## Results for crystals of space group Pm: density and mean nearest-neighbour distance

The following table holds calculated density and mean nearest-neighbour distance for 7 crystals of space group Pm. The calculations used PET-OMAD-S and were run in UPET 0.3.1. The column of mean atomic mass follows from the chemical formula and was not calculated.

```
crystal,density (g/cm³),mean atomic mass (u),mean nearest-neighbour distance (Å)
Sc2Al3Ga3N8,4.362,31,1.9321
KNbO3,4.643,36,2.0750
HfCoNi2Si4,7.498,58,2.3060
Mg3Zn5S8,3.332,41,2.3418
Si3GeSn4,4.830,79,2.5337
Ge6Te2Se3S,5.790,80,2.6755
MgZn3Ge4Te12,6.053,102,2.7392
```

Of the crystals in the table, MgZn3Ge4Te12 has the largest mean nearest-neighbour distance, 2.7392 Å, and Sc2Al3Ga3N8 the smallest mean nearest-neighbour distance, 1.9321 Å. The mean atomic mass and the mean nearest-neighbour distance mostly rise together: crystals with a higher mean atomic mass usually show a larger mean nearest-neighbour distance. The tendency does not hold for HfCoNi2Si4 and Mg3Zn5S8. Although HfCoNi2Si4 has a higher mean atomic mass (58 u, compared with 41 u), its mean nearest-neighbour distance is smaller: 2.3060 Å against 2.3418 Å.